The table below lists the density of states near the Fermi level and degree of spin polarisation near the Fermi level of 11 crystals that contain scandium, all calculated with PBE in VASP 6.6.1.

```
crystal,DOS within 0.2 eV of the Fermi level (states/eV per atom),degree of spin polarisation (%)
La2ScFeO6 (P4/mmm),0.4,78
TmSc (WC type),3.8,68
LiScFe2O4 (P4/mmm),0.5,59
Sc2MnSiN4 (P-6m2),0.2,42
Sc2Co2N3Cl3 (P-6m2),0.8,36
Sc2CrSiN4 (P-6m2),0.4,18
ScMnAu4 (C2/m),0.4,18
Sc2Ni2Br3N3 (P-6m2),0.4,17
ScFe2CuS4 (P4/mmm),0.6,9
GdScSi2 (Amm2),0.6,8
ScTi4Ta (F-43m),1.7,1
```

The highest degree of spin polarisation near the Fermi level belongs to La2ScFeO6, at 78 %. At the other end sits ScTi4Ta, whose degree of spin polarisation near the Fermi level of 1 % is the lowest in the table. Within this table, knowing the degree of spin polarisation near the Fermi level of a crystal does not help to predict its density of states near the Fermi level in any clear way. Here is another way to group the data. Taking only the 3 crystals that contain iron, the mean degree of spin polarisation near the Fermi level is 49 %. All the others give 26 %.

These results do not tell us which of the crystals can be made. Some of them have only ever existed on paper.